# Data brief: outward shift of the neighbours, maximum shift of a host atom and defect formation energy of point defects in crystals that contain gallium

This brief records the outward shift of the neighbours, maximum shift of a host atom and defect formation energy calculated for 7 point defects in crystals that contain gallium. All values came from PET-OMat-S calculations run in UPET.

\begin{tabular}{lrrrrr}
\hline
crystal & crystal structure & defect & mean outward shift of neighbours (Å) & max. shift of a host atom (Å) & defect formation energy (eV) \\
\hline
NaGaSe2 & I4/mcm & Na-on-Ga antisite, cell of 32 atoms & 0.32 & 0.35 & 1.619 \\
AlGaInP3 & P3m1 & P vacancy (next to 3 Al and 1 Ga), cell of 35 atoms & -0.08 & 0.27 & 3.770 \\
Al4GaInN6 & P3m1 & In-on-Al antisite (site 1 of 4), cell of 36 atoms & 0.21 & 0.21 & 3.157 \\
GaSb & wurtzite & Ga-on-Sb antisite, cell of 36 atoms & -0.19 & 0.19 & 0.630 \\
CaGa2 & P6\_3/mmc & Ca vacancy, cell of 23 atoms & -0.07 & 0.13 & 0.411 \\
GaInAsP & C222 & P-on-As antisite, −2.4\% biaxial strain in the (110) plane, cell of 32 atoms & -0.06 & 0.07 & -0.146 \\
Al2Ga3Sb5 & Cm & Al-on-Ga antisite (site 3 of 3), cell of 30 atoms & 0.00 & 0.01 & -0.008 \\
\hline
\end{tabular}

Crystals with a higher defect formation energy mostly had a larger maximum shift of a host atom as well. An exception appeared between the P vacancy in AlGaInP3 and the Na-on-Ga antisite in NaGaSe2. The defect formation energy was 3.770 eV for the P vacancy in AlGaInP3 and 1.619 eV for the Na-on-Ga antisite in NaGaSe2, but the maximum shift of a host atom was 0.27 Å and 0.35 Å, so the maximum shift of a host atom of the P vacancy in AlGaInP3 was smaller. The maximum shift of a host atom was largest for the Na-on-Ga antisite in NaGaSe2, with 0.35 Å, and smallest for the Al-on-Ga antisite in Al2Ga3Sb5, with 0.01 Å.

Defect energies were given for neutral defects, with atoms exchanged against the pure elements.